# Effective electron mass and band gap for a set of crystals that contain silicon

Using Quantum ESPRESSO with RPBE, I obtained effective electron mass and band gap for 6 crystals that contain silicon. These are listed in the table. For the structures, I used those obtained earlier by relaxation with PBE. Unlike the other values, the mean atomic mass follows from the formula alone.

| crystal | structure | electron mass (mₑ) | mean atomic mass (u) | band gap (eV) |
|---|---|---|---|---|
| Si5PbN8 | Pm | 0.6 | 32.83 | 1.573 |
| Si3Ge3N8 | R3 | 0.3 | 29.59 | 2.955 |
| MgZnSi2O6 | R3 | 0.4 | 24.18 | 4.502 |
| Si5GeN8 | Pm | 0.5 | 23.22 | 4.042 |
| SiO2 | Cc | 0.6 | 20.03 | 5.728 |
| SnSiO4 | F-43m | 0.5 | 35.13 | 2.889 |

Comparing the effective electron mass with the mean atomic mass, I find no consistent pattern.